Films that contain antimony and their mean nearest-neighbour distance, band gap and surface energy

The table below lists the mean nearest-neighbour distance, band gap and surface energy of 7 films that contain antimony. All values were calculated with PBEsol in VASP 6.6.1.

```
crystal          crystal structure    film  mean nearest-neighbour distance (Å)  band gap (eV)  surface energy (J/m²)
Cr3NiSb4(10-10)              P-3m1   6.8 Å                                2.604          0.000                   1.09
CoSb2(001)                  P2_1/c   5.8 Å                                2.427          0.000                   0.90
InSb(100)                     Imm2  14.0 Å                                2.994          0.000                   0.45
OsSbSe(001)                 P2_1/c   5.9 Å                                2.445          0.000                   1.20
SnSb(001)                rock salt   9.1 Å                                2.981          0.000                   0.40
GeSb2Te4(10-11)               R-3m   7.3 Å                                2.819          0.000                   0.34
PdSb(11-20)              NiAs type   4.1 Å                                2.608          0.000                   0.75
```

The surface energy ranges from 0.34 J/m² for GeSb2Te4(10-11) to 1.20 J/m² for OsSbSe(001). In general, the mean nearest-neighbour distance falls as the surface energy rises, though not in every case. The tendency does not hold for InSb(100) and GeSb2Te4(10-11): InSb(100) has the higher surface energy, 0.45 J/m² against 0.34 J/m², but a larger mean nearest-neighbour distance, 2.994 Å against 2.819 Å.